Computed net spin moment per atom and formation energy of selected crystals of three elements

The table below lists the net spin moment per atom and formation energy of 9 crystals of three elements, calculated with PBE in Quantum ESPRESSO. The mean atomic mass needs no calculation, since it follows from the formula alone.

```
crystal             net moment per atom (μB)  formation energy (eV/atom)  mean atomic mass (u)
Cr3SiO8 (Pmmm)                         0.500                       −2.04                    26
Co6RuW (P-6m2)                         0.523                        0.06                    80
MnCo2Ni (I4/mmm)                       1.754                        0.07                    58
CoNiCu2 (Cmmm)                         0.535                        0.14                    61
VWO4 (P2_1/c)                          0.383                       −2.11                    50
Fe4Si3Ge (R3)                          0.483                       −0.36                    48
LaCrGe3 (P6_3/mmc)                     0.273                       −0.45                    82
VCrS4 (P222_1)                         0.500                       −0.52                    39
Fe2CoNi2 (Imm2)                        1.661                       −0.03                    58
```

MnCo2Ni has the largest net spin moment per atom in the table, at 1.754 μB, whereas the smallest net spin moment per atom belongs to LaCrGe3, at 0.273 μB. On the whole, the formation energy is higher where the net spin moment per atom is larger. Compare Cr3SiO8 with LaCrGe3: Cr3SiO8 has the larger net spin moment per atom (0.500 μB against 0.273 μB) but the lower formation energy (−2.04 eV/atom against −0.45 eV/atom).